Computed electron affinity, surface energy, band gap and ionisation energy of selected films that contain hafnium

Using VASP 6.6.1 with PBEsol, the electron affinity, surface energy, band gap and ionisation energy of 7 films that contain hafnium were calculated, and they are listed in the following table.

| crystal | crystal structure | film | electron affinity (eV) | surface energy (J/m²) | band gap (eV) | ionisation energy (eV) |
|---|---|---|---|---|---|---|
| HfSnO4(110) | I4_1md | 9.6 Å | 5.52 | 1.37 | 2.354 | 7.9 |
| ZrHfS4(010) | P2_1/c | 6.3 Å | 4.58 | 0.48 | 2.172 | 6.7 |
| HfSe2(001) | P2_1/c | 16.2 Å | 4.53 | 0.72 | 0.817 | 5.4 |
| Hf2In2O7(010) | C2/m | 9.0 Å | 4.35 | 0.89 | 2.748 | 7.1 |
| HfTiO4(110) | C2/m | 10.9 Å | 4.06 | 0.72 | 3.239 | 7.3 |
| HfO2(010) | Pca2_1 | 10.0 Å | 3.55 | 2.01 | 3.581 | 7.1 |
| HfTa2O6(11-20) | P-3m1 | 5.4 Å | 3.08 | 1.53 | 0.171 | 3.3 |

Crystals with a larger band gap mostly have a higher ionisation energy as well. An exception is HfO2(010), whose band gap of 3.581 eV is larger than that of HfSnO4(110) (2.354 eV), while its ionisation energy, 7.1 eV, is lower than that of HfSnO4(110), 7.9 eV. HfO2(010) has the largest band gap in the table, 3.581 eV, and HfTa2O6(11-20) has the smallest, 0.171 eV.